## On the longitudinal speed of sound and elastic constant C33 of crystals of space group R3m

This table holds calculated longitudinal speed of sound and elastic constant C33 for 11 crystals of space group R3m, obtained with PET-OMat-S in UPET.

| crystal | longitudinal speed of sound (km/s) | C33 (GPa) |
|---|---|---|
| ZnPbSeS | 3.12 | 72 |
| Cd5Te2S3 | 3.53 | 75 |
| Ga4In4BiSb3As4 | 3.75 | 91 |
| Al2Ga2Sb3As | 4.42 | 104 |
| AlIn6As2P5 | 4.63 | 113 |
| Ga3In4AsP6 | 4.90 | 130 |
| Fe2CoNi2 | 5.34 | 334 |
| ZnAlAsS | 5.46 | 132 |
| HfVMoC2 | 6.26 | 404 |
| Al4InP4N | 6.35 | 183 |
| Hf2Ti3C2N3 | 7.37 | 457 |

At the top of the range in elastic constant C33 stood Hf2Ti3C2N3 with 457 GPa, and at the bottom ZnPbSeS with 72 GPa. A higher elastic constant C33 tended to go with a higher longitudinal speed of sound. This did not hold for Fe2CoNi2 and ZnAlAsS. Fe2CoNi2 had a higher elastic constant C33 (334 GPa, against 132 GPa for ZnAlAsS), and yet its longitudinal speed of sound was lower: 5.34 km/s against 5.46 km/s.